**A table of crystals that contain gadolinium: density and mean nearest-neighbour distance**

Using rigid-ion Morse in LAMMPS, we calculated the density and mean nearest-neighbour distance of 9 crystals that contain gadolinium, and the results are collected in the table below. The figure for mean atomic mass is no product of the calculations: the formula fixes it.

| crystal | structure | density (g/cm³) | mean atomic mass (u) | mean nearest-neighbour distance (Å) |
|---|---|---|---|---|
| GdAlO3 | R-3c | 7.2 | 46 | 1.9965 |
| Gd2Sn2O7 | Fd-3m | 7.5 | 60 | 2.1016 |
| GdScO3 | Pnma | 6.5 | 50 | 2.1442 |
| GdScO3 | P-3m1 | 6.3 | 50 | 2.2128 |
| Gd2O3 | R-3c | 7.9 | 72 | 2.2677 |
| Gd2O3 | C2/m | 8.1 | 72 | 2.2730 |
| Gd2O3 | Ia-3 | 7.6 | 72 | 2.2765 |
| Gd2O3 | P-3m1 | 8.1 | 72 | 2.3117 |
| Gd2O3 | P6/mmm | 6.1 | 72 | 2.3333 |

The mean nearest-neighbour distance spans the range from 1.9965 Å for GdAlO3 to 2.3333 Å for Gd2O3 (P6/mmm). The mean atomic mass and the mean nearest-neighbour distance move together for most of these crystals, a higher mean atomic mass generally coming with a larger mean nearest-neighbour distance. The trend is not without exceptions. The mean atomic mass of Gd2Sn2O7 is higher than that of GdScO3 (P-3m1), 60 u compared with 50 u, but the mean nearest-neighbour distance of Gd2Sn2O7 is smaller: 2.1016 Å against 2.2128 Å.